# How films with (11-20) faces compare: density of states near the Fermi level and work function

The table lists 14 films with (11-20) faces. For each one it gives the density of states near the Fermi level and work function. All values were calculated with LDA in GPAW. These calculations start from structures that were already relaxed with PBEsol.

```
crystal           crystal structure                    film  DOS within 0.2 eV of the Fermi level (states/eV per atom)  work function (eV)
PdPt(11-20)                    R-3m                   9.6 Å                                                        1.9                5.37
Mg2Zr5Hf3(11-20)                  –  8 Å, Mg at the surface                                                        1.2                3.46
TiAl(11-20)                 WC type                   8.5 Å                                                        0.9                3.62
NbN(11-20)                  WC type                   4.4 Å                                                        0.9                4.14
CoCuSn2(11-20)                P-3m1                   8.0 Å                                                        0.8                4.52
WP(11-20)                   WC type                  11.2 Å                                                        0.6                4.94
TiNbC2(11-20)                  R-3m                   4.6 Å                                                        0.5                4.27
TaN(11-20)                  WC type                   7.3 Å                                                        0.5                4.65
WN(11-20)                   WC type                  14.2 Å                                                        0.5                4.78
VSiC2(11-20)                    R3m                   9.2 Å                                                        0.5                4.77
Lu2YB6(11-20)                     –  10 Å, Y at the surface                                                        0.4                3.22
AlCu(11-20)                 WC type                   6.9 Å                                                        0.4                4.34
CaSi2(11-20)              CdI2 type                   7.8 Å                                                        0.3                4.04
TaSi2(11-20)                 P6_222                   8.7 Å                                                        0.3                4.43
```

Knowing the density of states near the Fermi level of a crystal in this table tells you little about its work function. At the top for work function stands PdPt(11-20), with 5.37 eV. At the bottom stands Lu2YB6(11-20), with 3.22 eV.